### Crystals that contain zinc: band gaps

The band gaps were calculated for 8 crystals that contain zinc. The method is rSCAN. The program is VASP. The structures come from an earlier relaxation with LDA. Mean atomic mass is fixed by the formula. It is not an output of the calculations.

```
crystal	band gap (eV)	mean atomic mass (u)
Mg2ZnO3 (P-3m1)	4.103	27.00
MgZnO2 (Cmmm)	2.620	30.42
ZnCu2SiS4 (I-42m)	1.825	43.60
MgZn3CdS5 (R3m)	2.345	49.32
Zn3SeC (Pmmm)	0.000	57.42
Zn3TeC (Pmmm)	0.000	67.15
Zn4SiIBr3 (P-43m)	0.000	72.91
ZnCu2SiTe4 (I-42m)	0.512	91.37
```

Crystals with a higher mean atomic mass mostly have a smaller band gap. Compare ZnCu2SiTe4 and Zn3SeC. ZnCu2SiTe4 has a higher mean atomic mass, 91.37 u against 57.42 u. Yet its band gap is larger, 0.512 eV against 0.000 eV.